Below are 10 crystals of two elements. For each, the elastic constant C44 and transverse speed of sound were calculated with MEAM, using LAMMPS.

| crystal | structure | C44 (GPa) | transverse speed of sound (km/s) |
|---|---|---|---|
| YMg | CsCl type | 29.14 | 2.5 |
| FePd | WC type | 29.72 | 2.1 |
| Al3Co | P-6m2 | 45.27 | 3.1 |
| CoPt | WC type | 55.05 | 2.2 |
| AlPt | P2_13 | 58.05 | 2.4 |
| MnFe2 | CdI2 type | 62.99 | 3.2 |
| CoCu | P4/nmm | 71.62 | 2.6 |
| CoCu3 | Cu3Au type | 87.13 | 2.7 |
| AlN | zinc blende | 98.17 | 4.5 |
| Mn3Fe13 | P4/mmm | 114.93 | 3.2 |

The elastic constant C44 spans a range from 29.14 GPa for YMg to 114.93 GPa for Mn3Fe13. On the whole, the elastic constant C44 is higher where the transverse speed of sound is higher. This is a tendency, not a law. Compare YMg and CoPt. The transverse speed of sound of YMg is higher, at 2.5 km/s against 2.2 km/s. Yet its elastic constant C44 is lower: 29.14 GPa against 55.05 GPa.